Comparison of palladium-doped crystals by substitution energy and change in volume per atom

All values below come from MACE-MPA-0 calculations in MACE and give the substitution energy and change in volume per atom of 14 palladium-doped crystals.

<table>
<tr><th>crystal</th><th>crystal structure</th><th>defect</th><th>substitution energy (eV)</th><th>change in volume (%)</th></tr>
<tr><td>CoNiSi4</td><td>Pmmn</td><td>Pd-doped, cell of 24 atoms</td><td>1.22</td><td>3.0</td></tr>
<tr><td>Mn2Co21B6</td><td>Fm-3m</td><td>Pd-doped, cell of 29 atoms</td><td>0.54</td><td>1.8</td></tr>
<tr><td>Ni</td><td>fcc</td><td>Pd-doped, cell of 27 atoms</td><td>0.26</td><td>1.7</td></tr>
<tr><td>ZnO</td><td>zinc blende</td><td>Pd-doped, cell of 32 atoms</td><td>4.14</td><td>1.6</td></tr>
<tr><td>Al2Cu</td><td>I4/mcm</td><td>Pd-doped, cell of 24 atoms</td><td>−1.26</td><td>1.4</td></tr>
<tr><td>Al2Ni3</td><td>P4/mmm</td><td>Pd-doped, cell of 40 atoms</td><td>−0.12</td><td>1.0</td></tr>
<tr><td>Fe3Ni13</td><td>P-6m2</td><td>Pd-doped, cell of 48 atoms</td><td>0.22</td><td>1.0</td></tr>
<tr><td>Ti2Al2RhRu3</td><td>P4/mmm</td><td>Pd-doped, cell of 32 atoms</td><td>0.61</td><td>0.4</td></tr>
<tr><td>TaCo2Ru</td><td>P4/mmm</td><td>Pd-doped, cell of 32 atoms</td><td>−0.20</td><td>0.2</td></tr>
<tr><td>NbN</td><td>WC type</td><td>Pd-doped, cell of 36 atoms</td><td>3.61</td><td>0.2</td></tr>
<tr><td>W</td><td>bcc</td><td>Pd-doped, cell of 32 atoms</td><td>1.23</td><td>0.0</td></tr>
<tr><td>LiNbO3</td><td>R3c</td><td>Pd-doped, cell of 40 atoms</td><td>9.82</td><td>−0.6</td></tr>
<tr><td>SnO2</td><td>I4_1/amd</td><td>Pd-doped, cell of 30 atoms</td><td>4.25</td><td>−0.7</td></tr>
<tr><td>Nb</td><td>bcc</td><td>Pd-doped, cell of 32 atoms</td><td>−0.86</td><td>−0.8</td></tr>
</table>

No clear trend links change in volume per atom to substitution energy in this table. These are neutral defects. Their energies count atoms as exchanged with the pure elements.